## Crystals of space group C2/c: densities of states near the Fermi level

Below are 8 crystals of space group C2/c with their densities of states near the Fermi level. The values come from calculations with PBE, run in SIESTA. The column for mean atomic mass follows directly from each formula.

| crystal | mean atomic mass (u) | DOS within 0.2 eV of the Fermi level (states/eV per atom) |
|---|---|---|
| AuPt3 | 196 | 1.3 |
| K3Bi2 | 107 | 0.8 |
| Sr2InPd2 | 101 | 0.5 |
| Na3Bi2 | 97 | 0.3 |
| KFeSe2 | 63 | 0.4 |
| MgZn2 | 52 | 0.2 |
| TiSiGe | 50 | 0.4 |
| Mg2Zn | 38 | 0.3 |

The density of states near the Fermi level is highest for AuPt3 (1.3 states/eV per atom) and lowest for MgZn2 (0.2 states/eV per atom). Crystals with a higher density of states near the Fermi level mostly have a higher mean atomic mass. TiSiGe is an exception. Its density of states near the Fermi level is higher than that of Na3Bi2 (0.4 states/eV per atom against 0.3 states/eV per atom). But its mean atomic mass is lower: 50 u against 97 u.